## Densities of states near the Fermi level of crystals of three elements

Here we list densities of states near the Fermi level for 18 crystals of three elements. The calculations used r2SCAN and were run in GPAW. Before these calculations, all structures had been relaxed with PBE. Unlike the other values, the mean atomic mass does not come from the calculations. It is fixed by the formula.

| crystal | mean atomic mass (u) | DOS within 0.2 eV of the Fermi level (states/eV per atom) |
|---|---|---|
| PtMoSi (half-Heusler) | 106 | 1.308 |
| CoMoSi (P-62m) | 61 | 0.940 |
| Ti3AlC (Pm-3m) | 37 | 0.568 |
| Zn4Ni3Pt (R3) | 79 | 0.461 |
| Pd8PI (P-4) | 101 | 0.449 |
| InAgSn (Cm) | 114 | 0.400 |
| Ti2GeC (P6_3/mmc) | 45 | 0.392 |
| Y4PSe3 (Pm-3m) | 78 | 0.381 |
| CoCuSi2 (Pmn2_1) | 45 | 0.376 |
| Sc2PBr3 (P4/mmm) | 60 | 0.316 |
| ZrTiSi2 (P2_1/m) | 49 | 0.274 |
| AlCu2Ag (R-3m) | 65 | 0.265 |
| HfTiSi2 (P2_1/m) | 71 | 0.252 |
| GaAuTe2 (R3m) | 130 | 0.250 |
| BaTaO3 (cubic perovskite) | 73 | 0.246 |
| AlInO3 (cubic perovskite) | 38 | 0.184 |
| WSiGe (I4mm) | 95 | 0.122 |
| Ga2PN (R3m) | 46 | 0.058 |

Knowing the density of states near the Fermi level of a crystal here does not help predict its mean atomic mass. Compare GaAuTe2 (density of states near the Fermi level 0.250 states/eV per atom, mean atomic mass 130 u) with BaTaO3 (density of states near the Fermi level 0.246 states/eV per atom, mean atomic mass 73 u). The density of states near the Fermi level is close, the mean atomic mass is clearly different. PtMoSi has the highest density of states near the Fermi level in the table, 1.308 states/eV per atom. Ga2PN has the lowest density of states near the Fermi level, 0.058 states/eV per atom.